# Calculated minimum direct gap and electron affinity of sheets that contain selenium

In this table you will find 9 sheets that contain selenium. I computed their minimum direct gap and electron affinity with revTPSS, running VASP. These values rest on structures that had already been relaxed, using PBE+D3(BJ) rather than the present method.

```
crystal                       form  minimum direct gap (eV)  electron affinity (eV)
WSe2                      2 layers                    1.631                     3.7
WMoSe4                    2 layers                    1.333                     3.9
Ga3In3Te2Se4          single layer                    1.601                     4.0
MoSe2                     4 layers                    1.485                     4.2
InSe                      2 layers                    1.278                     4.5
HfSe2         parallel, Se over Hf                    1.480                     5.2
Zr2Se3S               single layer                    0.548                     5.3
SnSeS                     2 layers                    1.259                     5.5
GeSn2Se6              single layer                    0.430                     5.5
```

For MoSe2 and HfSe2 the minimum direct gap is nearly the same, 1.485 eV and 1.480 eV, whereas the electron affinity is clearly different, 4.2 eV and 5.2 eV. If I compare two crystals from the table, the one with the larger minimum direct gap more often than not has the smaller electron affinity. Not every pair fits. For MoSe2 and WMoSe4 the minimum direct gap is 1.485 eV and 1.333 eV, the electron affinity 4.2 eV and 3.9 eV, so MoSe2 has the larger electron affinity in spite of its larger minimum direct gap.